Computed minimum direct gap, electron affinity and surface energy for films that contain copper

We collect here the minimum direct gap, electron affinity and surface energy of 12 films that contain copper. PBE calculations in GPAW 26.7.0 provide every value.

```
crystal,crystal structure,film,minimum direct gap (eV),electron affinity (eV),surface energy (J/m²)
InCuO2(11-20),R-3m,8.4 Å,0.217,4.4,0.840
Cu2GeS3(010),Cc,17.0 Å,0.296,4.5,0.493
GaCuSe2(110),I-42d,10.1 Å,0.907,4.3,0.323
CuBiSeO(100),P4/nmm,4.0 Å,0.499,3.5,0.318
InCuSe2(100),Pmn2_1,8.3 Å,0.413,4.5,0.264
CuSe2(110),Pa-3,4.4 Å,0.405,5.1,0.253
NaCuO2(100),C2/m,5.7 Å,0.907,5.1,0.217
CuAgGeSe3(010),Cm,4.1 Å,0.922,4.1,0.192
Cs2CuAgO2(010),C2/m,5.9 Å,0.923,1.3,0.153
NaCuCl2(11-20),P3m1,8.1 Å,1.791,2.5,0.152
LiCuCl2(11-20),P3m1,3.9 Å,2.502,2.6,0.105
CuAgCl2(11-20),P3m1,7.9 Å,1.341,4.1,0.002
```

The surface energy and the minimum direct gap mostly move in opposite directions in this table. Compare GaCuSe2(110) with CuSe2(110): the surface energy of GaCuSe2(110), 0.323 J/m², exceeds that of CuSe2(110), 0.253 J/m², yet the minimum direct gap of GaCuSe2(110), 0.907 eV, is larger than the 0.405 eV of CuSe2(110). Averaged over the 3 crystals that contain chlorine, the minimum direct gap comes to 1.878 eV, compared with 0.610 eV for the rest. LiCuCl2(11-20) has the largest minimum direct gap in the table, 2.502 eV, and InCuO2(11-20) the smallest, 0.217 eV.